Surface energy and mean nearest-neighbour distance of films with (110) faces

Each row of the table belongs to one of 10 films with (110) faces and shows its surface energy and mean nearest-neighbour distance, as MACE calculates them with MACE-MPA-0.

| crystal | crystal structure | film | surface energy (J/m²) | mean nearest-neighbour distance (Å) |
|---|---|---|---|---|
| YAuPb(110) | half-Heusler | 7.1 Å | 0.846 | 2.9405 |
| TaC(110) | rock salt | 6.3 Å | 2.729 | 2.1218 |
| TiFeSb(110) | half-Heusler | 4.2 Å | 1.437 | 2.2624 |
| InAlN2(110) | P4/mmm | 8.8 Å | 0.466 | 2.1135 |
| TiTaO4(110) | I4_1md | 7.1 Å | 0.759 | 1.9137 |
| NbCoPb(110) | half-Heusler | 8.5 Å | 1.461 | 2.5393 |
| Nb(110) | bcc | 13.9 Å | 2.054 | 2.8726 |
| Mo(110) | bcc | 19.9 Å | 2.756 | 2.7042 |
| FePd3(110) | Pmmm | 4.5 Å | 1.375 | 2.6145 |
| CrFeB8(110) | P2/m | 9.9 Å | 2.060 | 1.7678 |

Knowing the mean nearest-neighbour distance of a crystal in this table tells us little about its surface energy. The lowest surface energy belongs to InAlN2(110) (0.466 J/m²), the highest surface energy to Mo(110) (2.756 J/m²). Although the mean nearest-neighbour distance of TaC(110) (2.1218 Å) almost equals that of InAlN2(110) (2.1135 Å), their surface energies differ clearly: 2.729 J/m² against 0.466 J/m².